Formation energy and minimum direct gap of crystals that contain indium

This table lists the formation energy and minimum direct gap of 9 crystals that contain indium, calculated with HSE06 in the unnamed code.

```
crystal	structure	formation energy (eV/atom)	minimum direct gap (eV)
In2S3	R-3c	-0.65	1.685
InAuO2	P6_3/mmc	-1.00	2.495
In2Ag2TeSe3	C2	-0.51	0.940
AlInAu2O4	R-3m	-1.37	3.009
Al5InAs6	C222	-0.58	2.131
ScInSe2	R3m	-1.34	1.859
AlIn3N4	P-43m	-0.27	1.566
Al2In3Sb5	R3m	-0.24	0.868
ScIn3N4	P-43m	-0.37	2.083
```

Within the table, the minimum direct gap is largest for AlInAu2O4, at 3.009 eV, and smallest for Al2In3Sb5, at 0.868 eV. In general, a higher formation energy is accompanied by a smaller minimum direct gap, with some exceptions. Al5InAs6 and ScInSe2 run against the tendency: with a formation energy of -0.58 eV/atom against -1.34 eV/atom, Al5InAs6 has the higher formation energy, whereas its minimum direct gap, 2.131 eV against 1.859 eV, is larger.